Computed density and volume per atom of crystals of space group R-3m

Here are the calculated density and volume per atom for 7 crystals of space group R-3m, obtained with MACE-MPA-0 in MACE. The mean atomic masses are taken from the formulas and were not calculated.

```json
[
  {"crystal": "Mg2ScAl3O8", "density (g/cm³)": 3.468, "mean atomic mass (u)": 21.61, "volume per atom (Å³)": 10.345},
  {"crystal": "Y3In2N5", "density (g/cm³)": 6.682, "mean atomic mass (u)": 56.64, "volume per atom (Å³)": 14.074},
  {"crystal": "K3NaCrCl6", "density (g/cm³)": 2.006, "mean atomic mass (u)": 36.82, "volume per atom (Å³)": 30.469},
  {"crystal": "SrCaO2", "density (g/cm³)": 4.194, "mean atomic mass (u)": 39.92, "volume per atom (Å³)": 15.807},
  {"crystal": "Ga2TeS", "density (g/cm³)": 5.508, "mean atomic mass (u)": 74.78, "volume per atom (Å³)": 22.545},
  {"crystal": "Zr3TiN4", "density (g/cm³)": 6.764, "mean atomic mass (u)": 47.20, "volume per atom (Å³)": 11.587},
  {"crystal": "MgNiO2", "density (g/cm³)": 4.928, "mean atomic mass (u)": 28.75, "volume per atom (Å³)": 9.688}
]
```

The density is highest for Zr3TiN4 (6.764 g/cm³) and lowest for K3NaCrCl6 (2.006 g/cm³). Crystals with a higher density mostly have a higher mean atomic mass as well, though not without exceptions. Compare Zr3TiN4 with Ga2TeS: density 6.764 g/cm³ against 5.508 g/cm³, mean atomic mass 47.20 u against 74.78 u. The density of Zr3TiN4 is higher, and still its mean atomic mass is lower. Although its atoms are heavier, Ga2TeS is less dense than Zr3TiN4, because its volume per atom is larger: 22.545 Å³ against 11.587 Å³. Density is mean atomic mass over volume per atom, so the extra room outweighs the extra mass.